## Table of maximum zone-centre phonon frequency without LO shift, lattice parameter a, elastic constant C44 and transverse speed of sound for crystals with the rock-salt structure

The table below gives maximum zone-centre phonon frequency without LO shift, lattice parameter a, elastic constant C44 and transverse speed of sound for 12 crystals with the rock-salt structure, all calculated with PBEsol using the unnamed plane-wave code.

```
crystal  max. phonon at Γ, no LO shift (cm⁻¹)  a (Å)  C44 (GPa)  transverse speed of sound (km/s)
SnSb                                     86.7  6.087       16.0                               2.0
LaSe                                    187.7  6.020       16.6                               2.3
YSe                                     213.1  5.691       14.1                               2.4
InAs                                    122.4  5.650       16.8                               2.0
MgSe                                    189.5  5.450       43.0                               3.2
CdS                                     142.4  5.397       34.3                               2.5
ScSe                                    246.1  5.395       23.3                               2.9
ScS                                     326.0  5.146       34.8                               4.0
CdO                                     253.1  4.690       47.3                               2.4
NbC                                     541.5  4.450      170.3                               5.2
TaC                                     562.5  4.440      181.9                               4.0
MgO                                     388.1  4.214      144.5                               5.9
```

- Where the maximum zone-centre phonon frequency without LO shift is higher, the transverse speed of sound is usually higher too.
- One exception is CdO: its maximum zone-centre phonon frequency without LO shift is higher than that of MgSe (253.1 cm⁻¹ against 189.5 cm⁻¹), yet its transverse speed of sound is lower (2.4 km/s against 3.2 km/s).
- A further case is TaC compared with MgO. Its maximum zone-centre phonon frequency without LO shift is higher (562.5 cm⁻¹ versus 388.1 cm⁻¹), and still the transverse speed of sound comes out lower for TaC, at 4.0 km/s against 5.9 km/s for MgO.
- Down the group, the transverse speed of sound falls each time: ScSe 2.9 km/s, YSe 2.4 km/s, LaSe 2.3 km/s.